Calculated elastic constant C44, density of states near the Fermi level, Debye temperature and bulk modulus of crystals of two elements

Calculations with PBE in SIESTA have now been completed for 13 crystals of two elements, and the table presents the resulting elastic constant C44, density of states near the Fermi level, Debye temperature and bulk modulus.

| crystal | structure | C44 (GPa) | DOS within 0.2 eV of the Fermi level (states/eV per atom) | elastic Debye temperature (K) | bulk modulus (GPa) |
|---|---|---|---|---|---|
| HfIr3 | Cu3Au type | 216.3 | 0.7 | 368.0 | 288.48 |
| TiN | NiAs type | 82.7 | 0.4 | 812.0 | 276.06 |
| AlW3 | Pm-3n | 115.3 | 0.4 | 401.9 | 253.20 |
| HfC | rock salt | 173.9 | 0.1 | 539.4 | 241.05 |
| HfOs | CsCl type | 108.7 | 0.1 | 333.4 | 228.05 |
| Ta3Sb | Pm-3n | 57.9 | 0.4 | 292.8 | 189.39 |
| CoSi2 | fluorite | 84.1 | 0.4 | 519.7 | 174.93 |
| NiS | NiAs type | 13.5 | 0.7 | 287.9 | 137.28 |
| ZnAu3 | Cu3Au type | 38.4 | 0.3 | 154.2 | 133.24 |
| Zn2Pt | antifluorite | 22.4 | 0.3 | 170.2 | 116.63 |
| ScP | rock salt | 49.8 | 0.1 | 540.8 | 98.25 |
| YBi | rock salt | 19.8 | 0.2 | 207.9 | 56.84 |
| SiPb3 | P6_3mc | 9.2 | 0.3 | 113.5 | 30.46 |

At the upper end of the range, TiN reaches a Debye temperature of 812.0 K. At the lower end stands SiPb3, with 113.5 K. In general, the higher the Debye temperature, the higher the elastic constant C44, with some exceptions.

This does not hold for TiN and HfIr3. The Debye temperature is 812.0 K for TiN and 368.0 K for HfIr3, while the elastic constant C44 is 82.7 GPa and 216.3 GPa, so the elastic constant C44 of TiN is lower. Although the Debye temperature of HfC (539.4 K) is close to that of ScP (540.8 K), their elastic constants C44 differ markedly, at 173.9 GPa and 49.8 GPa.